The band gaps of crystals of space group I2_12_12_1

Below you will find 11 crystals of space group I2_12_12_1. Their band gaps were calculated with r2SCAN, and GPAW was the program used. Strictly speaking, the mean atomic mass is not a result of these calculations but a value that follows from the formula.

| crystal | mean atomic mass (u) | band gap (eV) |
|---|---|---|
| CdPbAsP | 106.38 | 0.0 |
| AlBAs2 | 46.91 | 1.2 |
| CdSnBiSb | 140.47 | 0.0 |
| CdSnAsP | 84.25 | 0.3 |
| InAgTeSe | 107.32 | 0.4 |
| AlAgTeS | 73.63 | 1.5 |
| MgSnSeC | 58.50 | 0.6 |
| ZnSiAsP | 49.84 | 1.4 |
| AlGaAsP | 50.65 | 1.8 |
| TiSeS | 52.97 | 1.3 |
| ZnSiSbAs | 72.54 | 0.7 |

As a general pattern, the mean atomic mass tends to be lower where the band gap is larger. Some crystals may not follow it. Not every pair follows it. Compare AlAgTeS and AlBAs2: the band gap of AlAgTeS is 1.5 eV, that of AlBAs2 is 1.2 eV, but for the mean atomic mass we find 73.63 u for AlAgTeS and 46.91 u for AlBAs2, so the mean atomic mass of AlAgTeS is higher. The 3 crystals that contain cadmium have a mean band gap of 0.1 eV. For the others, the mean is 1.1 eV.